## Fermi velocity and density of states near the Fermi level for crystals of two elements: calculated values

For 6 crystals of two elements, the Fermi velocity and density of states near the Fermi level were calculated with PBEsol, using CP2K, and are collected in the following table. All structures used here had first been relaxed with PBE+D3(BJ). The mean atomic mass is not a result of the calculations but follows directly from the formula.

```
crystal  structure  mean Fermi velocity (×10⁵ m/s)  mean atomic mass (u)  DOS within 0.2 eV of the Fermi level (states/eV per atom)
PtTe     NiAs type                           6.543                161.34                                                        0.6
PtTe     rock salt                          11.329                161.34                                                        0.5
PtTe          R-3m                           8.434                161.34                                                        0.5
TiSe2    CdI2 type                           4.371                 68.60                                                        0.3
PdS2     CdI2 type                           4.276                 56.85                                                        0.3
PtSe2    CdI2 type                           4.732                117.67                                                        0.2
```

The highest Fermi velocity in the table is found for PtTe (rock salt) (11.329 ×10⁵ m/s), and the lowest for PdS2 (4.276 ×10⁵ m/s). Where the Fermi velocity is higher, the mean atomic mass is mostly higher too. Averaged over the 3 crystals that contain tellurium, the Fermi velocity comes to 8.769 ×10⁵ m/s. The other crystals give a mean of 4.460 ×10⁵ m/s.